### Calculated elastic constant C11, mean nearest-neighbour distance and Young's modulus of crystals of space group R-3m

The following table summarizes the elastic constant C11, mean nearest-neighbour distance and Young's modulus calculated for 12 crystals of space group R-3m, where every calculation used LDA in CP2K.

```
crystal	C11 (GPa)	mean nearest-neighbour distance (Å)	Young's modulus (GPa)
GaAlN2	567.8	2.04	456
Ti2CO	485.5	2.09	403
ScInN2	409.2	2.25	294
C	1109.3	1.41	292
CoNiGe4	198.5	2.39	125
Cd2SeS	125.6	2.73	94
CdPbSe2	104.8	2.86	75
MnBi2Te2Se2	90.3	2.84	67
Sb2Te3	85.3	3.03	66
GaIn3H12	62.4	1.83	55
In2GeTe4	78.5	2.90	41
La2GeI2	64.0	3.12	37
```

Of all entries, GaAlN2 shows the highest Young's modulus, 456 GPa, and La2GeI2 the lowest, 37 GPa. Across the table, the elastic constant C11 generally follows the Young's modulus: where the Young's modulus is higher, the elastic constant C11 is usually higher too. This trend does not hold for every pair, however. Of Ti2CO and C, Ti2CO has the higher Young's modulus (403 GPa against 292 GPa), yet its elastic constant C11 (485.5 GPa) is lower than that of C (1109.3 GPa). A similar Young's modulus, 294 GPa for ScInN2 and 292 GPa for C, does not imply a similar elastic constant C11: the values are 409.2 GPa and 1109.3 GPa. A mean Young's modulus of 58 GPa is found for the 3 crystals that contain tellurium, against 203 GPa for the remaining crystals.